### Surface energy, mean nearest-neighbour distance, work function and density of states near the Fermi level for films with (111) faces

Calculations with PBEsol in GPAW gave the surface energy, mean nearest-neighbour distance, work function and density of states near the Fermi level shown here. The table contains 14 films with (111) faces.

```
crystal     crystal structure    film  surface energy (J/m²)  mean nearest-neighbour distance (Å)  work function (eV)  DOS within 0.2 eV of the Fermi level (states/eV per atom)
CoSi2(111)           fluorite  15.4 Å                  1.696                                2.294                5.14                                                      0.470
AlNi3(111)         Cu3Au type   4.1 Å                  2.217                                2.423                4.96                                                      1.221
MnNi3(111)         Cu3Au type   8.1 Å                  2.445                                2.451                4.97                                                      1.260
W(111)                    bcc  10.9 Å                  3.865                                2.600                4.23                                                      0.471
Al3Cu(111)         Cu3Au type   9.0 Å                  0.892                                2.674                4.07                                                      0.380
TiZn3(111)         Cu3Au type  11.1 Å                  1.647                                2.677                3.93                                                      0.824
Ir(111)                   fcc  15.5 Å                  2.737                                2.682                5.58                                                      1.014
Pt(111)                   fcc   4.5 Å                  1.892                                2.771                5.73                                                      2.251
YGa3(111)          Cu3Au type   7.3 Å                  1.125                                2.875                4.01                                                      0.586
Au(111)                   fcc  14.2 Å                  0.993                                2.899                5.32                                                      0.295
Sc3In(111)         Cu3Au type  10.3 Å                  1.293                                3.116                3.81                                                      1.791
Sc3Sn(111)         Cu3Au type   7.7 Å                  1.207                                3.124                3.74                                                      1.736
LaIn3(111)         Cu3Au type   8.2 Å                  0.873                                3.194                3.56                                                      0.888
Sn(111)                   fcc  10.9 Å                  0.393                                3.278                4.22                                                      0.550
```

The largest mean nearest-neighbour distance in the table belongs to Sn(111), at 3.278 Å. The smallest belongs to CoSi2(111), at 2.294 Å. Crystals with a higher surface energy mostly have a smaller mean nearest-neighbour distance. This is a tendency, and exceptions occur. Ir(111) and CoSi2(111) form an exception. The surface energy of Ir(111) is 2.737 J/m², against 1.696 J/m² for CoSi2(111). The mean nearest-neighbour distance of Ir(111) is 2.682 Å, which is larger than the 2.294 Å of CoSi2(111).